Defect formation energy, outward shift of the neighbours and maximum shift of a host atom for a set of point defects in crystals that contain germanium

Below are defect formation energy, outward shift of the neighbours and maximum shift of a host atom for 17 point defects in crystals that contain germanium. These are calculated values, obtained with r2SCAN in GPAW.

| crystal | crystal structure | defect | defect formation energy (eV) | mean outward shift of neighbours (Å) | max. shift of a host atom (Å) |
|---|---|---|---|---|---|
| Si4GeC | P3m1 | Si vacancy (site 3 of 4), cell of 23 atoms | 2.560 | 0.271 | 0.47 |
| Si5GeSn2 | P-42m | Sn-on-Ge antisite, cell of 32 atoms | 0.166 | 0.138 | 0.14 |
| Si5GeN8 | Pm | Si vacancy (site 3 of 5), cell of 27 atoms | 11.870 | 0.135 | 0.21 |
| NbGe3 | Pm-3n | Ge-on-Nb antisite, cell of 32 atoms | 0.706 | 0.113 | 0.11 |
| Si3Ge3N8 | R-3m | Ge-on-Si antisite (4-fold site), cell of 28 atoms | 2.014 | 0.067 | 0.08 |
| SiGe | Cm | Ge-on-Si antisite (site 1 of 5), cell of 30 atoms | 0.060 | 0.037 | 0.04 |
| Si7Ge3 | C2 | Ge-on-Si antisite (site 3 of 4), cell of 30 atoms | 0.025 | 0.037 | 0.04 |
| Si7Ge | P-43m | Ge-on-Si antisite (next to 1 Ge and 3 Si), cell of 32 atoms | 0.039 | 0.036 | 0.04 |
| Si3Ge3Sn2 | Pm | Ge-on-Si antisite (next to 1 Ge and 3 Sn), cell of 32 atoms | -0.100 | 0.031 | 0.03 |
| Ge4Te3S | Pm | Ge vacancy (site 3 of 4), cell of 31 atoms | 0.405 | 0.017 | 0.37 |
| Si3Ge | P3m1 | Si-on-Ge antisite, cell of 36 atoms | -0.104 | -0.034 | 0.04 |
| SiGe3 | P3m1 | Si-on-Ge antisite (site 3 of 9), cell of 36 atoms | -0.101 | -0.038 | 0.04 |
| Si15Ge | Amm2 | Si vacancy (site 4 of 8), cell of 31 atoms | 3.761 | -0.064 | 0.12 |
| SiGeO4 | Cmmm | O vacancy (next to 2 Ge and 1 Si), cell of 23 atoms | 5.063 | -0.072 | 0.17 |
| Ge | P6_3/mmc | Ge vacancy (site 2 of 2), cell of 31 atoms | 2.587 | -0.149 | 0.33 |
| SiGe2 | I4_1/amd | Si vacancy, cell of 29 atoms | 3.268 | -0.259 | 0.26 |
| GeAsSe | – | Ge vacancy (site 1 of 2), sheet, cell of 23 atoms | 2.645 | -0.553 | 0.92 |

The maximum shift of a host atom and the defect formation energy tend to increase together in this table. The tendency does not hold for the Ge vacancy in Ge4Te3S and the Si vacancy in Si15Ge. Here the Ge vacancy in Ge4Te3S has the larger maximum shift of a host atom, 0.37 Å against 0.12 Å, but a lower defect formation energy, 0.405 eV against 3.761 eV.

Each defect is neutral. Its energy assumes that atoms are exchanged with the pure elements.